Crystals of space group Fm-3m: calculated band gap on the k-point mesh, formation energy and maximum atomic spin moment

Gathered in the table are 11 crystals of space group Fm-3m, together with their band gap on the k-point mesh, formation energy and maximum atomic spin moment as calculated with VASP 6.6.1 using PBE+U. A gap below 0.1 eV counts as zero. The mean atomic mass requires no calculation, since it is fixed by the formula of each crystal.

| crystal | mean atomic mass (u) | gap on the k-point mesh (eV) | formation energy (eV/atom) | max. spin moment of an atom (μB) |
|---|---|---|---|---|
| Sr2TiMnO6 | 37.40 | 1.50 | −3.033 | 3.0 |
| Sr2GdSbO6 | 55.02 | 3.35 | −3.005 | 6.8 |
| Sr2TaNiO6 | 51.09 | 0.00 | −2.826 | 1.6 |
| Ba2VGaO6 | 49.13 | 1.66 | −2.734 | 0.0 |
| Rb2TlFeF6 | 54.51 | 2.96 | −2.725 | 4.4 |
| Ba2MnReO6 | 61.18 | 0.00 | −2.662 | 4.6 |
| Sr2MnReO6 | 51.24 | 0.00 | −2.628 | 4.5 |
| Ba2CrIrO6 | 61.49 | 0.00 | −2.331 | 2.8 |
| Rb2GdAgI6 | 119.75 | 2.47 | −1.410 | 6.9 |
| MnIr3O4F6 | 57.83 | 0.17 | −1.252 | 4.7 |
| Eu3Cd8Pd4 | 118.72 | 0.00 | −0.420 | 6.8 |

- Of the crystals in the table, Rb2GdAgI6 has the largest maximum atomic spin moment, at 6.9 μB, while Ba2VGaO6 has the smallest, at 0.0 μB.
- The data suggest that the mean atomic mass is generally higher in crystals whose maximum atomic spin moment is larger.
- A counterexample is provided by Sr2GdSbO6, whose maximum atomic spin moment is larger than that of Ba2CrIrO6 (6.8 μB against 2.8 μB) while its mean atomic mass is lower (55.02 u against 61.49 u).
- A similar exception appears for Sr2TiMnO6 and Sr2TaNiO6. Here Sr2TiMnO6 shows the larger maximum atomic spin moment (3.0 μB versus 1.6 μB), and yet the mean atomic mass of Sr2TiMnO6, 37.40 u, is lower than the 51.09 u obtained for Sr2TaNiO6.
- Those 8 crystals in the table that contain oxygen show a mean maximum atomic spin moment of 3.5 μB, the rest one of 6.0 μB.